## Elastic constant C12, Poisson's ratio, elastic constant C13 and transverse speed of sound of crystals of four elements

Listed here are 18 crystals of four elements, each with its elastic constant C12, Poisson's ratio, elastic constant C13 and transverse speed of sound as calculated in UPET 0.3.1 at the PET-MAD-S 1.6 level.

```
crystal,structure,C12 (GPa),Poisson's ratio,C13 (GPa),transverse speed of sound (km/s)
AlGa2BiAs2,I-4m2,25.43,0.24,41.7,2.5
Zn3HgTe2Se2,P3m1,34.18,0.31,30.6,1.9
AlGaIn2Sb4,I-42m,34.65,0.28,34.7,2.1
SrAl2GaSi,P-3m1,35.87,0.32,31.7,2.6
GaBSbAs,R3m,39.61,0.21,32.2,3.2
SrCuAgSi,R3m,44.86,0.28,31.1,2.3
NaScAg2P2,P-62m,51.07,0.28,43.3,2.6
CsRbMg2F6,P4/mmm,51.76,0.25,50.0,3.2
LuScInN3,I4mm,63.06,0.21,107.8,3.9
ZnCdC2N4,R-3m,77.66,0.37,83.6,2.6
CaPdBN,P4/nmm,90.66,0.27,80.8,3.5
Na2VBiO6,R3,92.09,0.30,30.7,2.6
Na2TiCrO6,P4/mmm,100.67,0.26,79.4,5.2
W2MoSi5Ge,I4mm,110.81,0.16,89.3,4.3
HfTi4NbC6,P3m1,124.36,0.21,134.5,5.1
ZrHf2Ti2N5,R3m,124.64,0.25,166.5,3.9
ZrTi2Nb2N5,R3m,124.88,0.31,222.0,3.8
Zr3WMo2N6,P3m1,153.49,0.27,212.3,4.0
```

Sorting the table by elastic constant C13 shows the elastic constant C12 mostly rising with it, so crystals with a higher elastic constant C13 usually have a higher elastic constant C12. The tendency does not hold for AlGa2BiAs2 and Na2VBiO6. Although the elastic constant C13 of AlGa2BiAs2 is higher (41.7 GPa against 30.7 GPa), its elastic constant C12 is lower than that of Na2VBiO6 (25.43 GPa against 92.09 GPa). A further exception is found in LuScInN3 and Na2TiCrO6, where LuScInN3 has the higher elastic constant C13 of the two (107.8 GPa versus 79.4 GPa) while its elastic constant C12 (63.06 GPa) is lower than that of Na2TiCrO6 (100.67 GPa). For the 3 crystals that contain zirconium, the elastic constant C13 averages 200.3 GPa, whereas the other crystals come to 60.1 GPa on average. Zn3HgTe2Se2 and Na2VBiO6 match closely in elastic constant C13 (30.6 GPa versus 30.7 GPa) but are well apart in elastic constant C12, where Zn3HgTe2Se2 has 34.18 GPa and Na2VBiO6 has 92.09 GPa.